For 9 crystals that contain zinc, the band gaps given below were calculated with HSE06+D3(BJ) using VASP. Before these calculations, the structures were relaxed with PBEsol. The column for mean atomic mass reflects the formula alone, not the calculations.

| crystal | mean atomic mass (u) | band gap (eV) |
|---|---|---|
| Mg3ZnO4 (P4/mmm) | 25 | 4.468 |
| ZnAl2O4 (spinel) | 26 | 5.899 |
| Li4ZnCdCl8 (F-43m) | 35 | 5.519 |
| ZnSe (wurtzite) | 72 | 2.554 |
| ZnS (zinc blende) | 49 | 3.483 |
| Zn3CdHgTe5 (Cc) | 115 | 1.536 |
| Zn3As2 (Pn-3m) | 69 | 0.000 |
| ZnCu2SiTe4 (I-42m) | 91 | 0.978 |
| ZnCd3Te4 (P-43m) | 114 | 1.697 |

The largest band gap, 5.899 eV, belongs to ZnAl2O4, the smallest, 0.000 eV, to Zn3As2. The mean atomic mass broadly runs against the band gap: crystals whose band gap is larger mostly have a lower mean atomic mass. ZnCd3Te4 departs from this: its band gap is larger than that of Zn3As2 (1.697 eV against 0.000 eV), yet its mean atomic mass is higher (114 u against 69 u). For the 3 crystals that contain tellurium, the mean band gap is 1.404 eV, against 3.654 eV for the others.

Calculations of this kind do not show whether all of these crystals can be made, and some exist only on paper.